## Calculated defect formation energy and outward shift of the neighbours of point defects in crystals that contain copper

What follows is a table of 17 point defects in crystals that contain copper together with their defect formation energy and outward shift of the neighbours. The values are not measured but calculated, using SevenNet-l3i5 as implemented in SevenNet.

| crystal | crystal structure | defect | defect formation energy (eV) | mean outward shift of neighbours (Å) |
|---|---|---|---|---|
| CsCuC2 | P4_2/mmc | C vacancy, cell of 31 atoms | 2.6 | -0.606 |
| Ba2LuCu3O6 | P4/mmm | O vacancy (5-fold site), cell of 47 atoms | 3.9 | -0.162 |
| CaCu2O3 | Pmmn | O vacancy (4-fold site), cell of 23 atoms | 2.6 | -0.067 |
| Cu4HN | P-42m | N vacancy, +1.2% biaxial strain in the (001) plane, cell of 23 atoms | -2.0 | -0.283 |
| La2CuIr4Si3 | P-4m2 | Ir vacancy (site 1 of 3), cell of 29 atoms | 2.3 | -0.019 |
| AlInCuO4 | R3m | Al-on-Cu antisite, cell of 28 atoms | -6.3 | -0.130 |
| AlCu | R-3m | Al-on-Cu antisite, cell of 36 atoms | -0.5 | 0.022 |
| NiCu2 | I4/mmm | Ni vacancy, cell of 26 atoms | 1.1 | -0.020 |
| Cr2CuS4 | spinel | Cu vacancy, cell of 27 atoms | 1.3 | 0.000 |
| Mg2ZnCu3 | R-3m | Cu vacancy, cell of 23 atoms | 0.9 | -0.041 |
| La2CuO4 | Cmce | Cu vacancy, cell of 27 atoms | 0.8 | 0.096 |
| CuSnF6 | P-1 | Cu vacancy, cell of 31 atoms | 4.3 | 0.130 |
| Al2Cu | P-3m1 | Al vacancy, +2% biaxial strain in the (0001) plane, cell of 26 atoms | 0.8 | -0.020 |
| AlNiCu2 | F-43m | Cu vacancy (next to 4 Cu and 4 Ni), cell of 31 atoms | 0.9 | -0.087 |
| TiCuW | P3m1 | Ti-on-W antisite, cell of 27 atoms | -0.2 | 0.008 |
| TaCu3Se4 | P-43m | Ta vacancy, cell of 31 atoms | 4.8 | 0.001 |
| ScInCu2O4 | P-3m1 | In vacancy, cell of 31 atoms | 5.6 | 0.140 |

As far as this set of crystals is concerned, the outward shift of the neighbours gives no clear indication of the defect formation energy.

All defects are taken to be neutral, with energies given for the exchange of atoms with the pure elements.